The table lists 11 crystals of three elements together with their band gaps, calculated with PBEsol+D3 in PySCF 2.15.1. The crystal structures had previously been relaxed with r2SCAN. The column of mean atomic masses does not derive from the calculations. It follows from the composition given by the formula. Measured band gaps are usually larger than those calculated with PBEsol+D3.

```
crystal                   band gap (eV)  mean atomic mass (u)
Hg3Se2S (P3m1)                     0.00                 132.0
GaCuTe2 (I-42d)                    0.25                  97.1
KGeI3 (cubic perovskite)           0.33                  98.5
Sr2AuP (Heusler)                   0.44                 100.8
Cd3Se2S (P3m1)                     0.45                  87.9
AgPO3 (R3m)                        1.11                  37.4
Zn3Se2S (P3m1)                     1.18                  64.4
AgNO3 (R3m)                        1.46                  34.0
Mg3ZnSe4 (P-43m)                   1.92                  56.8
Mg3ZnS4 (P-43m)                    2.74                  33.3
Rb3SbBr6 (Fm-3m)                   2.82                  85.8
```

- The band gap and the mean atomic mass tend to move in opposite directions across the table.
- The tendency does not hold for Rb3SbBr6 and AgPO3. With a band gap of 2.82 eV, Rb3SbBr6 exceeds AgPO3 (1.11 eV), but the mean atomic mass of Rb3SbBr6, 85.8 u, is higher than that of AgPO3, 37.4 u.
- For Zn3Se2S 1.18 eV, Cd3Se2S 0.45 eV, Hg3Se2S 0.00 eV, in which one element moves down its group, each step brings a decrease in band gap.
- With respect to the band gap, the extremes are Rb3SbBr6 at 2.82 eV and Hg3Se2S at 0.00 eV.